This file covers 12 single layers. Their electron affinity, minimum direct gap and ionisation energy are results of calculations with PBE in GPAW 26.7.0, not measured values. Prior to these calculations, all structures had been relaxed using PBE+D3(BJ).

\begin{tabular}{lrrr}
\hline
crystal & electron affinity (eV) & minimum direct gap (eV) & ionisation energy (eV) \\
\hline
Ta2Mo2O11 & 5.9 & 2.717 & 8.628 \\
CdCl2 & 4.0 & 3.937 & 7.978 \\
CaHBr & 2.8 & 4.266 & 7.009 \\
WMoO4 & 5.4 & 1.726 & 6.556 \\
GaS & 3.7 & 2.772 & 6.281 \\
HfTiS4 & 5.6 & 0.391 & 6.019 \\
WMoS4 & 4.0 & 1.780 & 5.813 \\
SnSe2 & 5.0 & 1.193 & 5.783 \\
InSe & 4.1 & 1.754 & 5.777 \\
MoSe2 & 3.8 & 1.522 & 5.274 \\
WMoSe4 & 3.7 & 1.518 & 5.181 \\
AlCuI4 & 3.8 & 0.591 & 4.231 \\
\hline
\end{tabular}

In general, a larger minimum direct gap is accompanied by a higher ionisation energy, with some exceptions. The tendency does not hold for MoSe2 and HfTiS4. Although the minimum direct gap of MoSe2 is larger (1.522 eV compared with 0.391 eV), its ionisation energy, 5.274 eV, is lower than that of HfTiS4, 6.019 eV.